## Values of maximum shift of a host atom and outward shift of the neighbours calculated for point defects in crystals that contain selenium

Listed below are the maximum shift of a host atom and outward shift of the neighbours of 8 point defects in crystals that contain selenium, as calculated with PBE using the unnamed code.

```
crystal      crystal structure                                               defect  max. shift of a host atom (Å)  mean outward shift of neighbours (Å)
TiSeS                        –                  Se vacancy, sheet, cell of 35 atoms                           0.36                                  0.35
Cd2SnSe3                 P-3m1                         Cd vacancy, cell of 23 atoms                           0.18                                  0.13
Mg2Cd2TeSe3               P3m1          Mg vacancy (next to 4 Se), cell of 31 atoms                           0.21                                  0.07
Zr2TeSeS2                    –           Te-on-Se antisite, sheet, cell of 36 atoms                           0.04                                  0.03
WSe2                         –                   W vacancy, sheet, cell of 35 atoms                           0.07                                  0.01
SrHfSe6                      –   Se vacancy (13-fold site), sheet, cell of 31 atoms                           0.29                                 -0.06
Hg6TeSe5                  P3m1           Hg vacancy (site 3 of 6), cell of 35 atoms                           0.25                                 -0.15
Cd2Hg2SeS3                 R3m  Cd vacancy (next to 1 S and 3 Se), cell of 31 atoms                           0.21                                 -0.19
```

The largest maximum shift of a host atom in the table is found for the Se vacancy in TiSeS, at 0.36 Å, and the smallest for the Te-on-Se antisite in Zr2TeSeS2, at 0.04 Å. The maximum shift of a host atom does not follow the outward shift of the neighbours in any clear way for these crystals.